VASP was used with LAK to calculate the band gaps of 8 crystals of space group I4/mcm that contain oxygen. The table gives the results. The crystal structures were relaxed beforehand with r2SCAN. The mean atomic mass was worked out from the formula. The calculations did not produce it.

| crystal | band gap (eV) | mean atomic mass (u) |
|---|---|---|
| SrZrO3 | 4.4 | 45 |
| CaRuO3 | 0.0 | 38 |
| K3SeO4F | 4.9 | 31 |
| SrRuO3 | 0.0 | 47 |
| SrHfO3 | 4.9 | 63 |
| Na3SeO4F | 4.5 | 26 |
| Tl3SeO4F | 3.5 | 86 |
| SrTiO3 | 2.5 | 37 |

The band gap rises steadily down the group: SrTiO3 2.5 eV, SrZrO3 4.4 eV, SrHfO3 4.9 eV. The band gap and the mean atomic mass are not clearly related here. The crystals that contain selenium number 3. They have a mean band gap of 4.3 eV. For the rest it is 2.4 eV.